**Elastic constant C11 and elastic constant C13, computed for crystals that contain bismuth**

This table contains 8 crystals that contain bismuth with their elastic constant C11 and elastic constant C13, calculated with PBEsol in Quantum ESPRESSO.

| crystal | structure | C11 (GPa) | C13 (GPa) |
|---|---|---|---|
| K3Bi | P6_3/mmc | 22.54 | 3.4 |
| B3BiAs2 | P3m1 | 250.52 | 37.7 |
| Li2NbBiO6 | R-3 | 226.57 | 92.5 |
| B2BiAs | P-4m2 | 237.03 | 60.1 |
| AlBBiAs | R3m | 144.19 | 30.8 |
| LiBiF6 | R-3 | 30.16 | 13.4 |
| KMgBi | P4/nmm | 50.85 | 12.5 |
| Al4Bi3As | P-4m2 | 85.02 | 36.5 |

The data show a general tendency for elastic constant C11 to increase as elastic constant C13 increases. The tendency does not hold for Li2NbBiO6 compared with B3BiAs2. Although Li2NbBiO6 has the higher elastic constant C13 (92.5 GPa, against 37.7 GPa for B3BiAs2), its elastic constant C11 of 226.57 GPa is lower than the 250.52 GPa of B3BiAs2.